### Volume per atom and density for a set of crystals of space group R-3m

Here are calculated values for 9 crystals of space group R-3m, covering volume per atom and density, obtained with PBE using the unnamed plane-wave code. The mean atomic mass given in the table is derived from the formula alone.

```
crystal  mean atomic mass (u)  volume per atom (Å³)  density (g/cm³)
In5O                       98                  24.1             6.76
Mo2Si5                     47                  23.4             3.37
Sc4Al                      41                  22.4             3.07
LuCuSe2                    99                  21.2             7.76
Ga2As3                     73                  20.5             5.89
Zn6O                       58                  14.4             6.74
BeH2                        4                  11.4             0.54
CoC                        35                   8.0             7.35
CoH4                       13                   5.6             3.76
```

LuCuSe2 has the highest density in the table at 7.76 g/cm³, while BeH2 has the lowest at 0.54 g/cm³. Crystals with a higher density tend to have a higher mean atomic mass as well, though the trend is not strict. One pair that goes against the trend is CoC and Ga2As3. The density is 7.35 g/cm³ for CoC and 5.89 g/cm³ for Ga2As3, while the mean atomic mass is 35 u and 73 u, so the mean atomic mass of CoC is lower despite its higher density. Although its atoms are heavier, Ga2As3 is the less dense of the two because they take up more room, with a volume per atom of 20.5 Å³ against 8.0 Å³ for CoC. Since density is mean atomic mass divided by volume per atom, the larger volume accounts for it. CoH4 and Sc4Al also go against the trend: CoH4 has the higher density (3.76 g/cm³ against 3.07 g/cm³), yet its mean atomic mass is lower, at 13 u compared with 41 u for Sc4Al. Compared with CoH4, the crystal Sc4Al has heavier atoms, yet it is less dense. This comes down to volume: Sc4Al has 22.4 Å³ per atom and CoH4 has 5.6 Å³, and because density is mean atomic mass divided by volume per atom, the larger volume more than makes up for the heavier atoms. In5O and Zn6O have nearly the same density (6.76 g/cm³ and 6.74 g/cm³), yet their mean atomic mass differs clearly, at 98 u and 58 u.

The volumes from PBE are generally a little larger than measured ones, and the densities correspondingly a little too low.